Data on defect formation energy and density of states near the Fermi level for point defects in crystals that contain calcium

This table gives the defect formation energy and density of states near the Fermi level of 12 point defects in crystals that contain calcium. Every value was computed with PBE using Quantum ESPRESSO.

| crystal | crystal structure | defect | defect formation energy (eV) | DOS within 0.4 eV of the Fermi level (states/eV per atom) |
|---|---|---|---|---|
| CaPt3O4 | Pm-3n | Pt-on-Ca antisite, cell of 32 atoms | 8.947 | 0.358 |
| SrCaCu2O4 | P4/mmm | Ca vacancy, cell of 31 atoms | 7.146 | 0.353 |
| BaCaNb2O6 | Amm2 | O vacancy (6-fold site), cell of 29 atoms | 6.060 | 0.291 |
| CaRu2Ge2 | I4/mmm | Ge vacancy, cell of 24 atoms | 3.637 | 0.667 |
| CaIrO3 | Cmcm | O vacancy (4-fold site), cell of 29 atoms | 3.556 | 0.512 |
| Ca2SnPCl3 | P4/mmm | Cl vacancy (next to 2 Ca and 2 Sn), cell of 27 atoms | 2.883 | 0.123 |
| CaMnSi | P4/nmm | Ca vacancy, cell of 23 atoms | 2.407 | 0.759 |
| CaPt2 | cubic Laves | B interstitial, cell of 25 atoms | 1.699 | 0.544 |
| CaAl2 | cubic Laves | C interstitial, cell of 25 atoms | 1.572 | 0.430 |
| CaGa2GeTe | P6_3mc | Ge-on-Ga antisite (next to 1 Ga and 3 Te), cell of 30 atoms | 1.072 | 0.152 |
| CaZn2BiAs | P3m1 | Zn vacancy (4-fold site), cell of 29 atoms | 0.219 | 0.171 |
| CaAg | Cmcm | Ag vacancy, cell of 23 atoms | 0.144 | 0.586 |

At 8.947 eV, the defect formation energy of the Pt-on-Ca antisite in CaPt3O4 is the highest listed. The Ag vacancy in CaAg sits at the other end with 0.144 eV. Between defect formation energy and density of states near the Fermi level, the table shows no evident link. The 4 crystals that contain oxygen have a mean defect formation energy of 6.427 eV, the others one of 1.704 eV. The defects are neutral, and their energies are for atoms exchanged with the pure elements.